# Density and mean nearest-neighbour distance of selected crystals of space group Pm

For 14 crystals of space group Pm we give the density and mean nearest-neighbour distance. All values were computed with rev-vdW-DF2 using VASP.

```
crystal	density (g/cm³)	mean nearest-neighbour distance (Å)
NbFeS4	4.44	2.327
Ge7SnSe5S3	5.06	2.537
Ge8Se7S	5.23	2.566
AlB5Sb6	5.60	2.316
Ge3PbSe4	6.17	2.621
SnPbSeS	6.73	2.749
HfTiTe2Se2	6.87	2.661
Hf2TeSeS2	6.98	2.618
Bi3SbTe4Se2	7.27	3.042
TiPtTeSe3	7.47	2.523
SnPb3TeSe3	7.53	3.027
W3MoTe2Se2S4	8.03	2.491
Pt4Se7S	9.30	2.498
PtReTe2Se2	9.54	2.571
```

In this table the mean nearest-neighbour distance and the density show no clear relation. Ge7SnSe5S3 and TiPtTeSe3 have nearly the same mean nearest-neighbour distance (2.537 Å and 2.523 Å) but clearly different densities (5.06 g/cm³ and 7.47 g/cm³).